Scope: 9 crystals of space group P4/mmm that contain ruthenium. Quantities: Young's modulus and elastic constant C33. Method: PET-OMat-S, run in UPET.

| crystal | Young's modulus (GPa) | C33 (GPa) |
|---|---|---|
| RuW | 327 | 423 |
| MnRu3 | 297 | 230 |
| TiRu2Mo | 276 | 337 |
| Ti2TaRu3 | 236 | 339 |
| TiCuRu2 | 221 | 250 |
| Al6Ni3PtRu2 | 212 | 272 |
| HgRu2Si | 178 | 218 |
| Al4Ni2AgRu | 121 | 171 |
| PdRuSi2 | 110 | 222 |

- The Young's modulus ranges from 110 GPa for PdRuSi2 to 327 GPa for RuW.
- The elastic constant C33 and the Young's modulus tend to rise together. Where the elastic constant C33 is higher, the Young's modulus is mostly higher.
- The tendency does not hold for Ti2TaRu3 and MnRu3. Although Ti2TaRu3 has the higher elastic constant C33, 339 GPa against 230 GPa, its Young's modulus of 236 GPa is lower than the 297 GPa of MnRu3.